# Gallium-doped crystals that contain silicon: distance to the site's neighbours and density of states near the Fermi level

We worked through 11 gallium-doped crystals that contain silicon in VASP 6.6.1, computing the distance to the site's neighbours and density of states near the Fermi level of each with LDA, and the results went into the table below.

```
crystal     crystal structure                      defect  mean distance to neighbours (Å)  DOS within 0.4 eV of the Fermi level (states/eV per atom)
Si2Ge2SnC                Imm2  Ga-doped, cell of 30 atoms                            2.101                                                      0.093
SiGe2Sn                  P3m1  Ga-doped, cell of 36 atoms                            2.392                                                      0.110
SiGe2C                    R3m  Ga-doped, cell of 28 atoms                            2.315                                                      0.167
W2Si3Ge                I4_1md  Ga-doped, cell of 24 atoms                            2.650                                                      0.193
CoNiSi4                  R-3m  Ga-doped, cell of 24 atoms                            2.527                                                      0.218
ZrHf2TiSi8                 Pm  Ga-doped, cell of 24 atoms                            2.679                                                      0.222
PdPtSi2                Pmn2_1  Ga-doped, cell of 32 atoms                            2.620                                                      0.250
TaSiC2                   P3m1  Ga-doped, cell of 36 atoms                            2.045                                                      0.312
NbSiC2                 P6_3mc  Ga-doped, cell of 32 atoms                            2.020                                                      0.351
Li4HgRh2Si                R3m  Ga-doped, cell of 32 atoms                            2.543                                                      0.367
Fe3Si                   Fm-3m  Ga-doped, cell of 32 atoms                            2.420                                                      1.014
```

Put side by side, distance to the site's neighbours and density of states near the Fermi level showed no clear relation for these crystals.